**Crystals that contain molybdenum compared by mean nearest-neighbour distance, formation energy and density**

For 10 crystals that contain molybdenum, we calculated mean nearest-neighbour distance, formation energy and density with rev-vdW-DF2, using VASP. The results are given in the following table.

```
crystal,structure,mean nearest-neighbour distance (Å),formation energy (eV/atom),density (g/cm³)
Mo3Ge2Sn3C4,P3m1,2.20,0.5572,6.948
Mo4SeS,P3m1,2.54,0.0730,8.484
Mo3Ge,Pm-3n,2.54,-0.1532,9.925
WMoTe4,Pmmn,2.73,-0.1555,8.602
TaMoTe4,P-3m1,2.77,-0.2739,8.343
VMoSn2Se8,Pm,2.59,-0.4372,6.038
Mo2TeSe2S,P3m1,2.53,-0.6290,6.766
ZrMoSe4,P-6m2,2.63,-0.8784,6.138
TaMoSe2S2,P2/m,2.48,-0.9170,6.923
Nb2ReMoS8,Pmm2,2.43,-0.9825,5.492
```

When the crystals are compared pairwise, the one with the higher formation energy mostly has the higher density too. An exception is found in Mo3Ge2Sn3C4 and WMoTe4. The formation energy is 0.5572 eV/atom for Mo3Ge2Sn3C4 and −0.1555 eV/atom for WMoTe4, so Mo3Ge2Sn3C4 has the higher formation energy, while its density, 6.948 g/cm³, is lower than that of WMoTe4, 8.602 g/cm³. Among these crystals, Mo3Ge2Sn3C4 has the highest formation energy (0.5572 eV/atom), while Nb2ReMoS8 has the lowest (−0.9825 eV/atom).